**Effective electron masses of crystals of space group P3m1**

We calculated the effective electron masses for 10 crystals of space group P3m1, using GLLB-SC in GPAW 26.7.0, and collected the results in the table that follows. The crystal structures were relaxed beforehand with PBEsol, and these calculations start from those structures. We didn't calculate the mean atomic mass. You can read it off the chemical formula.

| crystal | mean atomic mass (u) | electron mass (mₑ) |
|---|---|---|
| Al2GaN3 | 27.6 | 0.270 |
| MgZn2O3 | 33.8 | 0.341 |
| Al2GaP3 | 36.1 | 0.348 |
| Al2GaAs3 | 58.1 | 0.103 |
| AlGa2As3 | 65.2 | 0.071 |
| Zn2Cd2SeS3 | 66.3 | 0.164 |
| BeCd3Se2S2 | 71.0 | 0.174 |
| Al2GaSb3 | 81.5 | 0.070 |
| In2AsP | 83.9 | 0.043 |
| Cd2PI | 95.7 | 0.135 |

Al2GaP3 comes out with the largest effective electron mass in the table, 0.348 mₑ, while In2AsP has the smallest, 0.043 mₑ. On the whole, the higher the mean atomic mass, the smaller the effective electron mass, as a rule rather than without fail. The tendency does not hold for every pair. BeCd3Se2S2 has the higher mean atomic mass (71.0 u against 58.1 u for Al2GaAs3), yet its effective electron mass of 0.174 mₑ is larger than that of Al2GaAs3, at 0.103 mₑ. Averaged over the 3 crystals that contain arsenic, the effective electron mass is 0.072 mₑ. For the remaining ones it is 0.215 mₑ. For Al2GaN3 0.270 mₑ, Al2GaP3 0.348 mₑ, Al2GaAs3 0.103 mₑ, Al2GaSb3 0.070 mₑ, where one element moves down a group and nothing else changes, the effective electron mass is not monotonic.